**Sheets that contain sulfur: band gap and mean nearest-neighbour distance**

Below are 9 sheets that contain sulfur with their band gap and mean nearest-neighbour distance. All values were calculated with r2SCAN using VASP 6.6.1.

| crystal | band gap (eV) | mean nearest-neighbour distance (Å) |
|---|---|---|
| Pb8TeSe3S4 | 1.741 | 2.75 |
| Pt2Te2SeS | 1.120 | 2.54 |
| ReMo2Se3S3 | 0.000 | 2.43 |
| ReWS4 | 0.000 | 2.39 |
| TaVSn4Se10S2 | 0.000 | 2.54 |
| NbMoSeS3 | 0.000 | 2.44 |
| NbWTe2S2 | 0.000 | 2.53 |
| W2Te3S | 1.166 | 2.56 |
| Nb2Pt2Te4Se3S | 0.000 | 2.55 |

On the whole, sorting by mean nearest-neighbour distance also sorts by band gap, with some departures. Nb2Pt2Te4Se3S goes against this: its mean nearest-neighbour distance is larger than that of Pt2Te2SeS (2.55 Å against 2.54 Å), yet its band gap is smaller (0.000 eV against 1.120 eV). Pt2Te2SeS (mean nearest-neighbour distance 2.54 Å) and Nb2Pt2Te4Se3S (mean nearest-neighbour distance 2.55 Å) are close in mean nearest-neighbour distance but differ clearly in band gap, 1.120 eV against 0.000 eV.